On the density, minimum direct gap and mean nearest-neighbour distance of crystals of three elements

The density, minimum direct gap and mean nearest-neighbour distance of 8 crystals of three elements were calculated with PBEsol by means of VASP. The values are reported in the table below.

```
crystal,density (g/cm³),minimum direct gap (eV),mean nearest-neighbour distance (Å)
BNO2 (Pmm2),2.610,0.27,1.43
Li3VO4 (I-42m),2.679,4.09,1.81
ScAl5N6 (P-4m2),3.300,2.70,1.92
GeSnO3 (cubic perovskite),6.166,2.39,2.17
LiAlSe2 (I-42d),3.473,2.90,2.43
GaInS3 (R32),4.679,0.60,2.47
AlInSe3 (R3c),5.547,0.36,2.56
CsSnBr3 (Pnma),4.558,2.40,3.03
```

In general, a larger mean nearest-neighbour distance is accompanied by a higher density, although the relation is not strict. The tendency does not hold for CsSnBr3 and GeSnO3. Here CsSnBr3 has the larger mean nearest-neighbour distance (3.03 Å, against 2.17 Å for GeSnO3), but its density, 4.558 g/cm³, is lower than the 6.166 g/cm³ found for GeSnO3. Among the crystals listed, CsSnBr3 has the largest mean nearest-neighbour distance, at 3.03 Å, whereas the smallest mean nearest-neighbour distance, 1.43 Å, belongs to BNO2.